**Change in volume per atom, distance to the site's neighbours and maximum atomic spin moment of point defects in crystals that contain copper**

Here we compare 9 point defects in crystals that contain copper by their change in volume per atom, distance to the site's neighbours and maximum atomic spin moment. All values come from calculations with PBEsol in Quantum ESPRESSO 7.5.

```
crystal    crystal structure                      defect  change in volume (%)  mean distance to neighbours (Å)  max. spin moment of an atom (μB)
ZnCu               CsCl type                    12.5% Fe                 -0.62                             2.50                             2.110
BaYFeCuO5               P4mm                        5% N                 -0.65                             1.72                             3.134
AlCoCu          half-Heusler  Pd-doped, cell of 24 atoms                  2.35                             2.47                             0.963
CuPd               CsCl type  Co-doped, cell of 32 atoms                 -0.13                             2.55                             2.268
Al2CoCu               P4/mmm                    6.25% Mn                  0.10                             2.66                             3.022
Al2CoCu3                R-3m                    16.7% Pt                  2.16                             2.55                             0.822
RbCuO                 I4/mmm                       25% N                  2.28                             1.78                             0.326
CaCu2O2             I4_1/amd                      25% Co                  4.04                             1.79                             1.651
MnCuO2                   P-1  Ag-doped, cell of 32 atoms                  0.98                             2.03                             3.025
```

As a rule, the change in volume per atom is smaller where the maximum atomic spin moment is larger. Ag-doped MnCuO2 runs against this tendency: its maximum atomic spin moment is larger than that of ZnCu with 12.5% Fe (3.025 μB against 2.110 μB), yet its change in volume per atom is larger (0.98 % against -0.62 %). The smallest change in volume per atom belongs to BaYFeCuO5 with 5% N (-0.65 %), the largest change in volume per atom to CaCu2O2 with 25% Co (4.04 %).